**Films with (110) faces: calculated electron affinity, minimum direct gap and ionisation energy**

Calculated values only: electron affinity, minimum direct gap and ionisation energy of 10 films with (110) faces, obtained with VASP 6.6.1 at the PBE level. All calculations start from structures relaxed with r2SCAN.

| crystal | crystal structure | film | electron affinity (eV) | minimum direct gap (eV) | ionisation energy (eV) |
|---|---|---|---|---|---|
| InAs(110) | zinc blende | 12.9 Å | 4.27 | 0.57 | 4.84 |
| CdGeAs2(110) | I-42d | 8.4 Å | 4.34 | 0.86 | 4.98 |
| YN(110) | rock salt | 6.9 Å | 1.91 | 0.95 | 2.86 |
| K2O(110) | antifluorite | 11.2 Å | 1.43 | 1.15 | 2.50 |
| TiO2(110) | P4_2/mnm | 9.7 Å | 5.91 | 1.42 | 7.33 |
| GeO2(110) | rutile | 9.4 Å | 6.06 | 1.54 | 7.60 |
| AlCuS2(110) | I-42d | 3.7 Å | 3.19 | 2.87 | 5.89 |
| ZrSiO4(110) | I4_1/amd | 4.7 Å | 3.82 | 3.99 | 7.73 |
| LiCl(110) | rock salt | 3.6 Å | 1.79 | 5.25 | 7.04 |
| SiO2(110) | C222_1 | 4.3 Å | 2.72 | 5.63 | 8.35 |

In general, ionisation energy and minimum direct gap go up together here, with a few departures. Compare InAs(110) with K2O(110). The ionisation energy of InAs(110) is 4.84 eV, that of K2O(110) 2.50 eV, and yet the minimum direct gap of InAs(110) (0.57 eV) is smaller than that of K2O(110) (1.15 eV).